The table lists lattice parameter a and maximum zone-centre phonon frequency without LO shift for 8 crystals of space group F-43m that contain cadmium. All values were calculated with PET-MAD-S 1.6 in UPET 0.3.1.

\begin{tabular}{lrr}
\hline
crystal & a (Å) & max. phonon at Γ, no LO shift (cm⁻¹) \\
\hline
AlCd2Ag & 6.750 & 164.16 \\
Na2CdSi & 6.890 & 217.20 \\
Na2CdGe & 6.976 & 193.99 \\
LiIn2Cd & 7.098 & 198.82 \\
CaLaCd4 & 8.463 & 173.16 \\
SrLaCd4 & 8.578 & 155.37 \\
KLaCd4 & 8.606 & 149.48 \\
BaLaCd4 & 8.701 & 140.97 \\
\hline
\end{tabular}

The maximum zone-centre phonon frequency without LO shift ranges from 140.97 cm⁻¹ for BaLaCd4 to 217.20 cm⁻¹ for Na2CdSi. Lattice parameter a and maximum zone-centre phonon frequency without LO shift tend to move in opposite directions. A larger lattice parameter a usually comes with a lower maximum zone-centre phonon frequency without LO shift. LiIn2Cd and AlCd2Ag go against this. LiIn2Cd has the larger lattice parameter a (7.098 Å against 6.750 Å), yet its maximum zone-centre phonon frequency without LO shift is higher: 198.82 cm⁻¹ against 164.16 cm⁻¹. Down the group the maximum zone-centre phonon frequency without LO shift drops without a break: CaLaCd4 173.16 cm⁻¹, SrLaCd4 155.37 cm⁻¹, BaLaCd4 140.97 cm⁻¹. Split the table into the 4 crystals that contain lanthanum and the rest. The mean maximum zone-centre phonon frequency without LO shift is 154.75 cm⁻¹ in the first group and 193.54 cm⁻¹ in the second.